I ran r2SCAN+D3(BJ) calculations in VASP for 12 bismuth-doped crystals that contain selenium, and the table gives the resulting change in volume per atom and density of states near the Fermi level.

| crystal | crystal structure | defect | change in volume (%) | DOS within 0.4 eV of the Fermi level (states/eV per atom) |
|---|---|---|---|---|
| ZrTiSe4 | P2/m | Bi-doped, cell of 24 atoms | 0.58 | 0.326 |
| ZrSnSe2S2 | P2/m | Bi-doped, cell of 24 atoms | 0.86 | 0.173 |
| TiSnSe4 | P2/m | Bi-doped, cell of 24 atoms | 7.32 | 0.249 |
| Pt3TeSe4S | Cm | Bi-doped, cell of 27 atoms | 1.06 | 0.215 |
| TaNbW2Se8 | Pmm2 | Bi-doped, cell of 24 atoms | 1.09 | 0.285 |
| ZrPtTeSe3 | P3m1 | Bi-doped, cell of 24 atoms | -0.80 | 0.343 |
| NbMoSe4 | P-6m2 | Bi-doped, cell of 24 atoms | 5.34 | 0.584 |
| TiMoSeS3 | P3m1 | Bi-doped, cell of 24 atoms | 3.70 | 0.257 |
| PtSe2 | CdI2 type | Bi-doped, cell of 27 atoms | 6.55 | 0.180 |
| TiSe2 | CdI2 type | Bi-doped, cell of 27 atoms | 1.03 | 0.365 |
| Pt3TeSe5 | P3m1 | Bi-doped, cell of 36 atoms | 2.72 | 0.237 |
| HfTaSnSe6 | P3m1 | Bi-doped, cell of 36 atoms | 1.10 | 0.284 |

Bi-doped ZrPtTeSe3 shows the smallest change in volume per atom (-0.80 %), and Bi-doped TiSnSe4 the largest (7.32 %). In this set of crystals, the density of states near the Fermi level and the change in volume per atom do not appear to be related in any clear way. Averaged over the 3 crystals that contain zirconium, the change in volume per atom is 0.21 %. For the rest of the table the mean is 3.32 %.